The table below lists the volume per atom and transverse speed of sound of 6 crystals of space group P-6m2 that contain phosphorus, all of which I calculated with PBEsol in VASP.

| crystal | volume per atom (Å³) | transverse speed of sound (km/s) |
|---|---|---|
| CsZnP | 27.3 | 2.327 |
| KSnPBr2 | 31.7 | 1.488 |
| WP2 | 16.2 | 3.167 |
| Y4P2Se3 | 25.9 | 1.996 |
| Ta4NbP5 | 15.5 | 3.530 |
| Y4AsPSe3 | 26.5 | 1.712 |

Where one crystal has a larger volume per atom than another, its transverse speed of sound is usually lower. The transverse speed of sound of CsZnP is higher than that of Y4P2Se3 (2.327 km/s against 1.996 km/s), even though CsZnP has the larger volume per atom (27.3 Å³ against 25.9 Å³). I find the highest transverse speed of sound for Ta4NbP5 and the lowest for KSnPBr2, at 3.530 km/s and 1.488 km/s respectively.